The effective electron mass and band gap of 6 crystals that contain tellurium follow. They were calculated with VASP, using LAK. A relaxation with HSE06 preceded these calculations. The mean atomic mass is taken directly from the formula.

```
crystal,structure,mean atomic mass (u),electron mass (mₑ),band gap (eV)
BeHg2PbTe4,R3m,141.0,0.405,0.30
MgHg2PbTe4,R3m,142.9,0.097,0.44
ZnHg2PbTe4,R3m,148.0,0.110,0.48
Cd4TeSeS2,Cm,90.0,0.142,1.09
Cd4Te2SeS,Cm,102.0,0.125,1.11
Ag3TeC3S2N3,Cm,49.4,0.516,2.34
```

The effective electron mass ranges from 0.097 mₑ for MgHg2PbTe4 to 0.516 mₑ for Ag3TeC3S2N3. In most cases a larger effective electron mass goes with a lower mean atomic mass. This is a tendency, not a law. An exception: BeHg2PbTe4 has a larger effective electron mass than Cd4TeSeS2 (0.405 mₑ against 0.142 mₑ). Its mean atomic mass is higher all the same (141.0 u against 90.0 u).